## Calculated elastic constant C12, density and elastic constant C33 across crystals of space group P-6

We compute the elastic constant C12, density and elastic constant C33 of 11 crystals of space group P-6 with MACE-MPA-0, using MACE 0.3.16, and collect the results in the table.

<table>
<tr><th>crystal</th><th>C12 (GPa)</th><th>density (g/cm³)</th><th>C33 (GPa)</th></tr>
<tr><td>Ca3Li3SbAsP</td><td>19.57</td><td>3.110</td><td>93.61</td></tr>
<tr><td>Ti3Ni3SiGe2</td><td>94.16</td><td>6.607</td><td>245.35</td></tr>
<tr><td>V3Al3N8</td><td>120.40</td><td>3.195</td><td>259.41</td></tr>
<tr><td>Ti2Ru2AsP</td><td>133.93</td><td>7.722</td><td>307.74</td></tr>
<tr><td>Pd3Pt3Si2Ge</td><td>170.11</td><td>12.669</td><td>206.73</td></tr>
<tr><td>ZrTaN2</td><td>187.89</td><td>10.127</td><td>377.66</td></tr>
<tr><td>TaCo6SiGe</td><td>193.15</td><td>9.964</td><td>251.73</td></tr>
<tr><td>TiTaN2</td><td>225.15</td><td>9.936</td><td>521.47</td></tr>
<tr><td>TaNbCN</td><td>234.78</td><td>10.534</td><td>535.04</td></tr>
<tr><td>HfTa2N3</td><td>236.43</td><td>13.809</td><td>467.11</td></tr>
<tr><td>Ta2NbN3</td><td>319.51</td><td>12.112</td><td>581.70</td></tr>
</table>

A higher density tends to go with a higher elastic constant C12 in this set. One exception involves Pd3Pt3Si2Ge and TiTaN2. The density of Pd3Pt3Si2Ge is higher (12.669 g/cm³ against 9.936 g/cm³), but its elastic constant C12 is lower (170.11 GPa against 225.15 GPa). The density ranges from 3.110 g/cm³ for Ca3Li3SbAsP to 13.809 g/cm³ for HfTa2N3.